Calculated mean nearest-neighbour distance and formation energy for 10 crystals of two elements. Method: HSE06. Code: the unnamed code. Mean atomic mass here is a formula value, not an output of the runs.

```
crystal	structure	mean nearest-neighbour distance (Å)	formation energy (eV/atom)	mean atomic mass (u)
CuSn2	fluorite	2.80	0.0670	100.32
PtAs	NiAs type	2.61	-0.3415	135.00
MgS	NiAs type	2.60	-1.5655	28.18
MgS	rock salt	2.60	-1.5935	28.18
LaN	P6_3/mmc	2.47	-1.3430	76.46
HfN	NiAs type	2.26	-1.7527	96.25
HfN	rock salt	2.26	-1.7562	96.25
SnO2	fluorite	2.19	-1.3786	50.24
MgF2	rutile	1.99	-3.6923	20.77
Ta2O5	Pbam	1.85	-2.8635	63.13
```

Formation energy and mean nearest-neighbour distance tend to rise together here. There are exceptions. One case that does not fit: SnO2 against MgS (rock salt). The formation energy of SnO2 is higher (-1.3786 eV/atom against -1.5935 eV/atom). Its mean nearest-neighbour distance is smaller (2.19 Å against 2.60 Å). CuSn2 has the highest formation energy in the table, 0.0670 eV/atom. MgF2 has the lowest, -3.6923 eV/atom.